**Crystals that contain tellurium: density and mean nearest-neighbour distance**

This table covers 12 crystals that contain tellurium. It shows density and mean nearest-neighbour distance. These were computed with PET-OMAD-S, using UPET. The mean atomic mass does not depend on the method. It follows from the formula. Not all of these crystals need to exist in practice. Calculations like these do not settle that, and some are only on paper.

| crystal | density (g/cm³) | mean nearest-neighbour distance (Å) | mean atomic mass (u) |
|---|---|---|---|
| WMo2TeO12 (I4mm) | 5.16 | 1.8541 | 43 |
| TeO2 (P4_12_12) | 6.09 | 1.9878 | 53 |
| RbSrLaTeO6 (F-43m) | 5.52 | 2.2295 | 54 |
| Zn3Hg2TeS4 (R3m) | 6.17 | 2.4019 | 85 |
| Zn4HgTe2Se2S (R3m) | 6.04 | 2.4806 | 91 |
| Te4Se5 (P1) | 6.08 | 2.6209 | 101 |
| Cd5Te2Se3 (R3m) | 5.74 | 2.6669 | 105 |
| Hg7Te5SeS (Cm) | 7.92 | 2.7025 | 154 |
| Mg2TeS (P-6m2) | 4.01 | 2.7478 | 52 |
| NaAgTe (P4/nmm) | 5.75 | 2.9808 | 86 |
| Li2BiSbTe4 (Pmma) | 6.31 | 2.9964 | 107 |
| Pb6Te5Se (C2/m) | 8.33 | 3.1598 | 163 |

The mean nearest-neighbour distance ranges from 1.8541 Å for WMo2TeO12 to 3.1598 Å for Pb6Te5Se. Sort the crystals by mean nearest-neighbour distance. The mean atomic mass then mostly rises along the list. So a larger mean nearest-neighbour distance tends to go with a higher mean atomic mass.

Compare Mg2TeS with Zn4HgTe2Se2S. Mg2TeS has the larger mean nearest-neighbour distance: 2.7478 Å against 2.4806 Å. Its mean atomic mass is lower, though: 52 u against 91 u. The same happens with NaAgTe and Cd5Te2Se3. Here NaAgTe has a larger mean nearest-neighbour distance of 2.9808 Å, while Cd5Te2Se3 has 2.6669 Å. Still, the mean atomic mass of NaAgTe is lower: 86 u, compared with 105 u for Cd5Te2Se3. Cd5Te2Se3 and Hg7Te5SeS have nearly the same mean nearest-neighbour distance: 2.6669 Å and 2.7025 Å. Their mean atomic mass differs clearly: 105 u against 154 u.